The table lists the volume per atom and net spin moment per atom of 18 crystals that contain mercury, calculated with PBE in VASP 6.6.1. Unlike the other columns, the mean atomic mass follows from the formula alone.

\begin{tabular}{lrrr}
\hline
crystal & volume per atom (Å³) & net moment per atom (μB) & mean atomic mass (u) \\
\hline
MnHg3 (P4/mmm) & 21.4 & 0.000 & 164 \\
KCo2Hg9 (P6/mmm) & 25.2 & 0.197 & 164 \\
GdCdHg (P6\_3/mmc) & 25.1 & 2.447 & 157 \\
Fe2Hg5Rh2 (Fmmm) & 20.1 & 0.692 & 147 \\
GdMgHgPt (F-43m) & 21.4 & 1.782 & 144 \\
Mn2HgIr4Ge (R-3m) & 15.0 & 1.017 & 144 \\
MnHg5Te4Se2 (Cm) & 33.6 & 0.415 & 144 \\
Fe2Hg3Sn2 (Pnma) & 22.9 & 0.000 & 136 \\
Ti10CoHg6 (P-31m) & 18.3 & 0.001 & 102 \\
CaNiHg (Pnma) & 21.0 & 0.000 & 100 \\
Ta3Mn8Hg (Cm) & 13.3 & 0.000 & 99 \\
TlCo9HgPb (I4mm) & 13.7 & 1.072 & 95 \\
Zn2Cr7Al2Hg4 (Fd-3m) & 16.9 & 0.000 & 90 \\
Mn2HgSe2S (Imm2) & 26.1 & 1.665 & 83 \\
Mn2Co4HgGe (R-3m) & 12.6 & 1.101 & 77 \\
Cu2HgSnO4 (I-42m) & 14.7 & 0.018 & 64 \\
Co2HgO3 (Cm) & 14.3 & 0.990 & 61 \\
Fe6HgSi4 (R-3m) & 12.6 & 0.000 & 59 \\
\hline
\end{tabular}

Despite a similar volume per atom of 25.2 Å³ for KCo2Hg9 and 25.1 Å³ for GdCdHg, the two differ in net spin moment per atom: 0.197 μB against 2.447 μB. Knowing the volume per atom of a crystal here says little about its net spin moment per atom.

Volumes calculated with PBE are usually slightly larger than measured ones, which makes the densities slightly too low.